For 10 crystals of three elements, we calculated the formation energies with PBEsol, using VASP 6.6.1. The results are collected in the table below. The mean atomic mass in the table is not a result of the calculations but follows directly from the formula.

| crystal | mean atomic mass (u) | formation energy (eV/atom) |
|---|---|---|
| LiCuO2 (Cmcm) | 25.6 | -1.0988 |
| W2TeO9 (P-3m1) | 53.3 | -1.7553 |
| Sr2ZnP2 (I4/mmm) | 60.5 | -0.8372 |
| Zn2AlPd (F-43m) | 66.0 | -0.3421 |
| TiNbCu2 (P2/m) | 67.0 | 0.0067 |
| HfTaO4 (P4/mmm) | 70.6 | -3.0117 |
| NiAsTe (Immm) | 87.1 | -0.0413 |
| Ge4Sn5C (R3m) | 89.6 | 0.3412 |
| MnAg4Sn (R3m) | 100.9 | 0.2364 |
| Zn5SnTe6 (P3m1) | 100.9 | -0.3073 |

Among these crystals, Ge4Sn5C has the highest formation energy, 0.3412 eV/atom, and HfTaO4 the lowest, -3.0117 eV/atom. Crystals with a higher mean atomic mass tend to have a higher formation energy as well, although the trend is not strict. HfTaO4 runs against this trend. Its mean atomic mass is higher than that of Sr2ZnP2 (70.6 u against 60.5 u), yet its formation energy is lower (-3.0117 eV/atom against -0.8372 eV/atom). The tendency likewise fails for Zn5SnTe6 and TiNbCu2. At 100.9 u, the mean atomic mass of Zn5SnTe6 is higher than the 67.0 u of TiNbCu2, while its formation energy, at -0.3073 eV/atom, is lower than that of TiNbCu2 (0.0067 eV/atom). Taking only the 3 crystals that contain oxygen, the mean formation energy comes to -1.9553 eV/atom. Over all other entries it is -0.1348 eV/atom.